For 12 crystals that contain platinum we calculated the density, formation energy and mean nearest-neighbour distance with SevenNet-l3i5, using SevenNet 0.13.0. The results are collected in the table below. Mean atomic masses were computed from the chemical formulae and do not depend on the calculations. Whether all of these crystals can be prepared is not something the present calculations can decide, and several exist only on paper.

```
crystal        structure  mean atomic mass (u)  density (g/cm³)  formation energy (eV/atom)  mean nearest-neighbour distance (Å)
NiPt2             I4/mmm                 149.6             18.1                       −0.02                               2.5958
LaZn2Pt3            Cmmm                 142.5             12.7                       −0.81                               2.7326
Al3NiPtIr           P4mm                  87.8             10.7                       −0.87                               2.5728
CoPt             WC type                 127.0             15.4                       −0.04                               2.6629
LiPtSi      half-Heusler                  76.7              8.1                       −0.59                               2.4806
MnNi9Pt2           P-3m1                  81.1             11.5                       −0.06                               2.5352
Mg2Pt3O8            R-3m                  58.6              8.0                       −1.16                               2.0632
PdPt2IrSi4            Pm                 100.1             10.9                       −0.66                               2.4291
AlAgPtRu2           I4mm                 106.4             11.7                       −0.08                               2.6564
NiPt4W2Si5            Pm                 112.3             12.5                       −0.44                               2.4359
Co4NiCu2Pt          P2/m                  77.1             10.8                        0.03                               2.5057
Fe2Ni3Pt3           P4mm                 109.1             13.6                       −0.13                               2.5645
```

The largest mean nearest-neighbour distance in the table is that of LaZn2Pt3 (2.7326 Å), and the smallest is that of Mg2Pt3O8 (2.0632 Å). In general, the mean atomic mass tends to be higher where the mean nearest-neighbour distance is larger.

This tendency is not without exceptions. Al3NiPtIr has a larger mean nearest-neighbour distance than NiPt4W2Si5 (2.5728 Å against 2.4359 Å), yet its mean atomic mass is lower (87.8 u against 112.3 u). NiPt2 and Al3NiPtIr are almost indistinguishable in mean nearest-neighbour distance (2.5958 Å against 2.5728 Å), yet their mean atomic mass differs substantially, being 149.6 u for NiPt2 and 87.8 u for Al3NiPtIr.